This entry collects the substitution energy and maximum atomic spin moment of 18 manganese-doped crystals. All values come from PBEsol calculations run in the unnamed code.

| crystal | crystal structure | defect | substitution energy (eV) | max. spin moment of an atom (μB) |
|---|---|---|---|---|
| IrO2 | P4_2/mnm | Mn-doped, cell of 24 atoms | -2.44 | 2.2 |
| Ba2LaRuO6 | P-1 | Mn-doped, cell of 40 atoms | -1.52 | 2.5 |
| Co2B | I4/mcm | Mn-doped, cell of 24 atoms | -0.17 | 2.0 |
| FeNiCu | P3m1 | Mn-doped, cell of 27 atoms | 0.27 | 2.4 |
| FeAs2 | Pnnm | Mn-doped, cell of 24 atoms | 0.36 | 1.1 |
| WMo | C2/m | Mn-doped, cell of 24 atoms | 0.58 | 2.0 |
| MgZn3O4 | Cm | Mn-doped, −2.4% biaxial strain in the (11-20) plane, cell of 32 atoms | 0.60 | 3.7 |
| Cu2ZnSnS4 | I-4 | Mn-doped, cell of 32 atoms | 0.64 | 4.0 |
| W | bcc | Mn-doped, cell of 32 atoms | 0.65 | 1.9 |
| Ti2Rh | I4/mmm | Mn-doped, cell of 27 atoms | 1.10 | 2.5 |
| TiAlCu2 | Heusler | Mn-doped, cell of 32 atoms | 1.21 | 3.5 |
| Ta2Nb2C3 | R3m | Mn-doped, cell of 28 atoms | 1.25 | 2.1 |
| Ge2Sn | P3m1 | Mn-doped, cell of 24 atoms | 1.57 | 3.2 |
| Ti6Ni16Ge7 | Fm-3m | Mn-doped, cell of 29 atoms | 1.71 | 3.5 |
| TiNbSi4 | F222 | Mn-doped, cell of 36 atoms | 1.77 | 1.2 |
| Ge | P4_32_12 | Mn-doped, cell of 48 atoms | 1.87 | 3.1 |
| Al2Pt | antifluorite | Mn-doped, cell of 24 atoms | 3.38 | 1.2 |
| PbTiO3 | P4mm | Mn-doped, cell of 40 atoms | 4.61 | 2.3 |

Across these crystals, knowing the substitution energy says little about the maximum atomic spin moment. At 4.61 eV, the substitution energy of Mn-doped PbTiO3 is the highest listed, whereas that of Mn-doped IrO2, at -2.44 eV, is the lowest.